**Computed volume per atom, minimum direct gap and density of selected crystals that contain titanium**

We calculated the volume per atom, minimum direct gap and density of 8 crystals that contain titanium with SCAN, using VASP. The results are summarized in the table. The column for mean atomic mass needs no calculation, since the formula determines it.

| crystal | volume per atom (Å³) | mean atomic mass (u) | minimum direct gap (eV) | density (g/cm³) |
|---|---|---|---|---|
| Ba2HfTiO6 (Fm-3m) | 13.49 | 60 | 2.8 | 7.3 |
| BaSrTi2O6 (Pmm2) | 12.42 | 42 | 2.6 | 5.6 |
| Ca2TiPbO6 (Fm-3m) | 13.12 | 43 | 2.4 | 5.5 |
| BaTi2SnO6 (P4/mmm) | 12.35 | 45 | 1.9 | 6.0 |
| MgTiN2 (R-3m) | 9.72 | 25 | 1.7 | 4.3 |
| TiGeSn2Se4S4 (C2) | 28.21 | 67 | 1.3 | 3.9 |
| BaTiAl2O6 (P4/mmm) | 10.23 | 34 | 1.0 | 5.4 |
| SrTiAl2O6 (P4/mmm) | 9.76 | 29 | 1.0 | 4.9 |

As a rule, the density is higher where the minimum direct gap is larger, though the trend is not strict. The trend does not hold for MgTiN2 and BaTiAl2O6. Although MgTiN2 has a larger minimum direct gap (1.7 eV versus 1.0 eV), its density is lower, at 4.3 g/cm³ compared with 5.4 g/cm³.